The table below lists 9 point defects in crystals that contain molybdenum. For each crystal it gives the distance to the site's neighbours and change in volume per atom. All values were calculated with LDA in GPAW.

| crystal | crystal structure | defect | mean distance to neighbours (Å) | change in volume (%) |
|---|---|---|---|---|
| MoN | P6_3/mmc | 25% Zn | 2.153 | -0.67 |
| MoO3 | P2_1/m | 16.7% F | 1.964 | -0.61 |
| Mo4Se3S5 | P3m1 | 20% As | 2.579 | -0.48 |
| Pt3IrMo4 | Pmm2 | 25% Ta | 2.760 | 1.80 |
| MoP | P6_3/mmc | 25% S | 2.421 | -0.09 |
| Mo | bcc | 6.25% Sr | 2.777 | 3.06 |
| MoSe2 | P6_3/mmc | 25% Ca | 2.844 | 5.15 |
| WMoTe3S | P3m1 | 8.33% I | 2.723 | -0.15 |
| WMoC2 | P-3m1 | 25% In | 2.298 | 3.22 |

A pattern appears when we sort by change in volume per atom. As the change in volume per atom becomes larger, the distance to the site's neighbours mostly becomes larger. Some crystals may break the pattern. Be careful with this trend. For WMoC2 with 25% In, the change in volume per atom is 3.22 % and the distance to the site's neighbours is 2.298 Å. For WMoTe3S with 8.33% I, the change in volume per atom is -0.15 % and the distance to the site's neighbours is 2.723 Å. Here the larger change in volume per atom comes with a distance to the site's neighbours that is smaller. Which crystal has the largest distance to the site's neighbours? The answer is MoSe2 with 25% Ca, with 2.844 Å. The smallest distance to the site's neighbours is found for MoO3 with 16.7% F, with 1.964 Å.